## Computed density of states near the Fermi level and work function of films with (001) faces

For 14 films with (001) faces, density of states near the Fermi level and work function were computed with PBEsol, using Quantum ESPRESSO, and are collected below. Structures were relaxed beforehand with PBE.

```
crystal,crystal structure,film,DOS within 0.2 eV of the Fermi level (states/eV per atom),work function (eV)
TiN(001),rock salt,10.6 Å,0.43,3.01
PdSe2(001),Pa-3,12.5 Å,0.45,5.00
TaB(001),rock salt,13.8 Å,0.18,4.96
TiSi(001),Pnma,10.0 Å,0.87,4.14
NiSi(001),–,"8 Å, Si at the surface",0.53,4.59
Ta(001),bcc,10.0 Å,0.86,3.86
AlPd(001),–,"7 Å, Al at the surface",0.32,4.52
W2Mo(001),Fmmm,13.5 Å,0.64,4.88
V2WB3(001),–,"9 Å, W at the surface",0.55,4.39
RhO2(001),rutile,9.3 Å,0.75,5.54
NbC(001),rock salt,9.0 Å,0.41,3.69
Mo(001),bcc,15.8 Å,0.87,3.95
TiSiGe(001),C2/c,4.4 Å,0.76,3.97
Cu(001),fcc,10.9 Å,0.31,4.66
```

Plotted against each other, work function and density of states near the Fermi level scatter without a clear trend in this set.